# Mean nearest-neighbour distance, bulk modulus and shear modulus of crystals that contain arsenic

This table gives mean nearest-neighbour distance, bulk modulus and shear modulus for 13 crystals that contain arsenic. The values are not measured. They were calculated with PET-OMAD-S, using UPET.

```json
[
  {"crystal": "AlB5As3N3 (Cm)", "mean nearest-neighbour distance (Å)": 1.721, "bulk modulus (GPa)": 164.96, "shear modulus (GPa)": 107.96},
  {"crystal": "AlB2AsP2 (P3m1)", "mean nearest-neighbour distance (Å)": 2.066, "bulk modulus (GPa)": 111.98, "shear modulus (GPa)": 66.59},
  {"crystal": "Sc5GaAs6 (P4/mmm)", "mean nearest-neighbour distance (Å)": 2.690, "bulk modulus (GPa)": 83.71, "shear modulus (GPa)": 42.40},
  {"crystal": "Al3Ga2AsP4 (R3m)", "mean nearest-neighbour distance (Å)": 2.370, "bulk modulus (GPa)": 77.64, "shear modulus (GPa)": 41.56},
  {"crystal": "Al3GaSbAs3 (R3m)", "mean nearest-neighbour distance (Å)": 2.493, "bulk modulus (GPa)": 61.38, "shear modulus (GPa)": 34.21},
  {"crystal": "Al3SbAs2 (I-4m2)", "mean nearest-neighbour distance (Å)": 2.506, "bulk modulus (GPa)": 60.41, "shear modulus (GPa)": 32.31},
  {"crystal": "AlGaInAs3 (P1)", "mean nearest-neighbour distance (Å)": 2.482, "bulk modulus (GPa)": 60.52, "shear modulus (GPa)": 30.95},
  {"crystal": "Ga3In2Sb2As3 (Imm2)", "mean nearest-neighbour distance (Å)": 2.567, "bulk modulus (GPa)": 52.22, "shear modulus (GPa)": 25.11},
  {"crystal": "In2SbAs (R3m)", "mean nearest-neighbour distance (Å)": 2.687, "bulk modulus (GPa)": 44.89, "shear modulus (GPa)": 21.93},
  {"crystal": "In3SbAs2 (I-4m2)", "mean nearest-neighbour distance (Å)": 2.679, "bulk modulus (GPa)": 48.04, "shear modulus (GPa)": 21.81},
  {"crystal": "GaIn3Sb3As (Amm2)", "mean nearest-neighbour distance (Å)": 2.688, "bulk modulus (GPa)": 43.67, "shear modulus (GPa)": 21.06},
  {"crystal": "MgSiAs2 (P3m1)", "mean nearest-neighbour distance (Å)": 2.384, "bulk modulus (GPa)": 51.08, "shear modulus (GPa)": 16.91},
  {"crystal": "SrBiAsS6 (P312)", "mean nearest-neighbour distance (Å)": 2.463, "bulk modulus (GPa)": 44.28, "shear modulus (GPa)": 14.50}
]
```

AlB5As3N3 has the highest shear modulus, 107.96 GPa. SrBiAsS6 has the lowest, 14.50 GPa. When the crystals are compared by bulk modulus, those with a higher bulk modulus mostly also have a higher shear modulus. MgSiAs2 and In2SbAs do not follow this tendency. MgSiAs2 has the higher bulk modulus (51.08 GPa against 44.89 GPa), but its shear modulus is lower (16.91 GPa against 21.93 GPa). Split the table in two groups. The 6 crystals that contain aluminium have a mean shear modulus of 52.26 GPa, and all others have a mean of 23.39 GPa.